I calculated the Poisson's ratio and density of states near the Fermi level for 10 crystals with the rock-salt structure with r2SCAN, using VASP, and list the results below.

| crystal | Poisson's ratio | DOS within 0.2 eV of the Fermi level (states/eV per atom) |
|---|---|---|
| YSb | 0.241 | 0.110 |
| SnBi | 0.286 | 0.514 |
| ScS | 0.269 | 0.521 |
| ScP | 0.221 | 0.103 |
| YO | 0.260 | 0.396 |
| InC | 0.304 | 0.509 |
| ZrN | 0.253 | 0.327 |
| PdTe | 0.381 | 0.574 |
| MoC | 0.288 | 0.615 |
| TiN | 0.223 | 0.409 |

On the whole, the density of states near the Fermi level rises with the Poisson's ratio, though not for every pair. InC and ScS go against this: InC has the higher Poisson's ratio of the two (0.304 against 0.269), yet its density of states near the Fermi level is lower (0.509 states/eV per atom against 0.521 states/eV per atom).

Although the Poisson's ratio of ScP (0.221) is close to that of TiN (0.223), their values of density of states near the Fermi level, 0.103 states/eV per atom and 0.409 states/eV per atom, are well separated. Of all entries, MoC shows the highest density of states near the Fermi level (0.615 states/eV per atom) and ScP the lowest (0.103 states/eV per atom).